Below are the elastic constant C44, volume per atom and elastic constant C11 of 15 crystals that contain manganese. None of these numbers are measured. They come from PET-OMat-S calculations done in UPET 0.3.1.

```
crystal,structure,C44 (GPa),volume per atom (Å³),C11 (GPa)
Mn2Co5Pt,P4/mmm,158.96,11.4,368.92
MnSi,P2_13,130.37,11.6,317.93
MnCoPt6,P4mm,98.26,14.9,268.73
VMnCrAlO6,R3,74.49,10.2,261.33
BaCaMn2O6,P4/mmm,83.19,11.9,237.69
Mn3Ni,Cu3Au type,142.93,11.3,220.63
Mn2Ni3Cu3,P4mm,98.13,11.8,198.83
MnFePd6,Fm-3m,90.65,14.9,197.51
EuMnO2,R-3m,46.48,13.9,166.60
Mn3Si,Cu3Au type,131.03,11.7,138.84
MnGaCuPt,F-43m,74.29,14.1,132.44
Mn2Al2GaPb,P4mm,33.01,17.0,125.63
MnAuSi,half-Heusler,34.64,18.1,116.76
Mn2NiSeS2,P3m1,41.78,15.5,107.59
KMnIrAs2,I-4m2,18.45,21.6,72.04
```

The volume per atom and the elastic constant C44 broadly run in opposite directions here. A larger volume per atom usually means a lower elastic constant C44, though not in every case. MnCoPt6 and VMnCrAlO6 are a case where the trend breaks. Although MnCoPt6 has the larger volume per atom, at 14.9 Å³ versus 10.2 Å³, its elastic constant C44 is higher, at 98.26 GPa versus 74.49 GPa.